### Quasiparticle mass enhancement and maximum instantaneous d-shell moment across crystals that contain tin

The rows hold 16 crystals that contain tin. Their quasiparticle mass enhancement and maximum instantaneous d-shell moment are calculated values, obtained with PBEsol+DMFT in w2dynamics. The geometries come from an earlier relaxation with PBEsol. The calculations assume a paramagnet at 600 K.

```
crystal      structure  mass enhancement  max. instantaneous moment of a d shell (μB)
Fe6SiSn2         P-62m              4.18                                         2.30
Fe3Sn       Cu3Au type              4.72                                         2.30
Fe6SiGeSn          P-6              3.94                                         2.29
FeSn            P6/mmm              3.35                                         2.08
TiCo2Sn        Heusler              1.98                                         1.59
CoRu5Sn6          C2/m              1.92                                         1.56
RuSn            P6/mmm              1.43                                         1.50
Sc2CoSn         P4/mmm              1.49                                         1.47
CaCoNiSn2        I-4m2              1.63                                         1.45
InCo4Sn2Sb      I4/mmm              1.42                                         1.34
NiPt2Sn         P4/mmm              1.48                                         1.00
NiPd2Sn         P4/mmm              1.79                                         0.99
NiAu2Sn         P4/mmm              1.40                                         0.96
InNi4Sn2Sb      I4/mmm              1.23                                         0.94
PdSnH6             R-3              1.01                                         0.78
AuPd2Sn           P3m1              1.03                                         0.64
```

Crystals with a larger maximum instantaneous d-shell moment tend to have a larger quasiparticle mass enhancement. One exception is RuSn. Its maximum instantaneous d-shell moment is larger than that of NiPd2Sn, 1.50 μB against 0.99 μB. Yet its quasiparticle mass enhancement is smaller, 1.43 against 1.79. The mean maximum instantaneous d-shell moment is 2.24 μB for the 4 crystals that contain iron, and 1.19 μB for the rest.